Crystals of space group P3m1 that contain sulfur: band gaps

For 11 crystals of space group P3m1 that contain sulfur, the table gives the band gaps as calculated with LDA in GPAW. Structures were not relaxed with the method used here but earlier, with r2SCAN. Mean atomic masses come straight from the formula, not from the calculations.

```
crystal     mean atomic mass (u)  band gap (eV)
Zn6Te3Se2S                 80.42          0.223
Cd6Te3Se2S                103.94          0.000
Cd4Se3S                    89.83          0.375
Hg6Te3Se2S                148.03          0.000
Hg4Se3S                   133.92          0.000
MgZnSeS                    50.18          1.599
ZnS                        48.72          1.946
Cd3HgTe2S2                107.14          0.000
Mg3HgTe2S2                 74.10          0.390
Cd2HgTeS2                 102.86          0.000
Cd3HgS4                    83.26          0.370
```

Averaged over the 3 crystals that contain zinc, the band gap is 1.256 eV, compared with 0.142 eV for the rest. On the whole, the mean atomic mass is lower where the band gap is larger. Cd4Se3S goes against this tendency. Its band gap is larger than that of Zn6Te3Se2S (0.375 eV against 0.223 eV), yet its mean atomic mass, 89.83 u, is higher than the 80.42 u of Zn6Te3Se2S.